**Maximum gap near the Fermi level and maximum atomic spin moment of point defects in crystals that contain oxygen**

Listed below are the maximum gap near the Fermi level and maximum atomic spin moment of 9 point defects in crystals that contain oxygen. All values were obtained from calculations with RPBE in SIESTA. All calculations were performed on structures previously relaxed with LDA.

\begin{tabular}{lrrrr}
\hline
crystal & crystal structure & defect & max. gap near the Fermi level (eV) & max. spin moment of an atom (μB) \\
\hline
Ba3ZrHf2O9 & P4/mmm & V-doped, cell of 30 atoms & 1.272 & 0.901 \\
SnSiO4 & Pc & B-doped, cell of 24 atoms & 1.360 & 0.532 \\
YInCdO4 & R3m & In vacancy, cell of 27 atoms & 1.616 & 0.511 \\
Sr3Ca2O5 & C2/m & Sr vacancy (site 1 of 2), cell of 29 atoms & 3.889 & 0.267 \\
LaAlO3 & R-3c & 8.33\% N & 2.565 & 0.586 \\
LaYO3 & P2\_1/m & La vacancy, cell of 29 atoms & 3.977 & 0.408 \\
BaTiO3 & Amm2 & Ti vacancy, +2.4\% biaxial strain in the (001) plane, cell of 29 atoms & 2.520 & 0.389 \\
KLiMnO2 & C2/m & O vacancy (5-fold site), cell of 29 atoms & 0.465 & 4.474 \\
TaNbO5 & Pmn2\_1 & 10\% N & 0.328 & 0.899 \\
\hline
\end{tabular}

Crystals with a larger maximum atomic spin moment mostly have a smaller maximum gap near the Fermi level. An exception is found in LaAlO3 with 8.33% N and the In vacancy in YInCdO4: LaAlO3 with 8.33% N has the larger maximum atomic spin moment of the two (0.586 μB against 0.511 μB), yet its maximum gap near the Fermi level is larger than that of the In vacancy in YInCdO4 (2.565 eV against 1.616 eV). The smallest maximum atomic spin moment is obtained for the Sr vacancy in Sr3Ca2O5, with 0.267 μB, and the largest for the O vacancy in KLiMnO2, with 4.474 μB.